For 10 crystals of space group P-6m2, formation energy, density of states near the Fermi level and mean nearest-neighbour distance were computed at the PBE+D3(BJ) level using VASP and are summarized in the table.

```
crystal	formation energy (eV/atom)	DOS within 0.2 eV of the Fermi level (states/eV per atom)	mean nearest-neighbour distance (Å)
TaBiTe4	-0.0932	0.859	2.97
BiSbSe4	-0.0299	0.682	2.90
TaBiSe4	-0.3229	0.750	2.75
TaMoSb2Cl2	-0.3291	0.594	2.67
TiTeSe	-0.7673	0.637	2.67
TaBiS4	-0.4751	0.737	2.61
PtTeS	0.0019	0.562	2.59
TaSbAs2F2	-0.7746	0.272	2.59
PtMoSe4	-0.2581	0.528	2.55
TaFeP2I2	-0.1371	0.606	2.55
```

In most cases the density of states near the Fermi level is higher where the mean nearest-neighbour distance is larger. For PtTeS and TaFeP2I2 the trend does not hold: PtTeS has the larger mean nearest-neighbour distance (2.59 Å, 2.55 Å for TaFeP2I2), and its density of states near the Fermi level of 0.562 states/eV per atom is lower than the 0.606 states/eV per atom of TaFeP2I2.